We calculated the formation energy and lattice parameter a for 13 crystals of space group P3m1 that contain nitrogen with r2SCAN in VASP, and the results are listed below. The mean atomic mass is worked out from the formula, not from the calculations.

```
crystal      mean atomic mass (u)  formation energy (eV/atom)   a (Å)
AlCuNF                      30.88                      -1.509  3.1060
Sc2GaN3                     33.61                      -1.464  3.4215
GaAl3N4                     25.84                      -1.433  3.1255
ZrNb5CN5                    53.15                      -1.293  3.0206
HfNbCN                      74.35                      -1.259  3.1160
Al8P3N5                     23.68                      -1.010  3.3748
Al3Ga2In3N8                 42.31                      -0.741  3.2829
Al3GaIn4N8                  45.13                      -0.661  3.3263
Al6Sb2P3N                   42.70                      -0.409  3.9124
Al3In3As2N4                 52.61                      -0.403  3.6223
Ga8P3N5                     45.05                      -0.370  3.4331
In8P3N5                     67.59                      -0.064  3.7717
In2SbN                      91.35                       0.115  3.3931
```

Of all the crystals in the table, Al6Sb2P3N has the largest lattice parameter a, 3.9124 Å, and ZrNb5CN5 has the smallest, 3.0206 Å. As a general tendency, the formation energy is higher where the lattice parameter a is larger. Sc2GaN3 and Al3Ga2In3N8 go against this. With 3.4215 Å, Sc2GaN3 has the larger lattice parameter a (for Al3Ga2In3N8 it is 3.2829 Å), but the formation energy of Sc2GaN3, -1.464 eV/atom, is lower than that of Al3Ga2In3N8, -0.741 eV/atom. Look at the series Al8P3N5 3.3748 Å, Ga8P3N5 3.4331 Å, In8P3N5 3.7717 Å. Only one element is swapped, each time for the next one down its group, and the lattice parameter a goes up every time.